Below, the Fermi velocity and density of states near the Fermi level are listed for 9 crystals of two elements. These values were obtained from calculations with PBEsol in Quantum ESPRESSO.

```
crystal	structure	mean Fermi velocity (×10⁵ m/s)	DOS within 0.2 eV of the Fermi level (states/eV per atom)
Zn2Pb	antifluorite	10.626	0.3
Hg2Ge	antifluorite	9.571	0.4
Al2Pb	CdI2 type	12.082	0.5
NbCr	Cmmm	5.672	0.8
NbCd	Pmma	3.646	0.8
FeAs	zinc blende	3.406	0.8
WN	zinc blende	4.698	0.9
ZrTi	P-3m1	2.485	1.0
ZrCl2	fluorite	1.614	1.7
```

The Fermi velocity and the density of states near the Fermi level broadly run in opposite directions: the crystals with a higher Fermi velocity mostly have a lower density of states near the Fermi level. An exception is seen with WN and FeAs: WN has the higher Fermi velocity (4.698 ×10⁵ m/s against 3.406 ×10⁵ m/s), yet its density of states near the Fermi level (0.9 states/eV per atom) is higher than that of FeAs (0.8 states/eV per atom). The Fermi velocity is highest for Al2Pb (12.082 ×10⁵ m/s) and lowest for ZrCl2 (1.614 ×10⁵ m/s).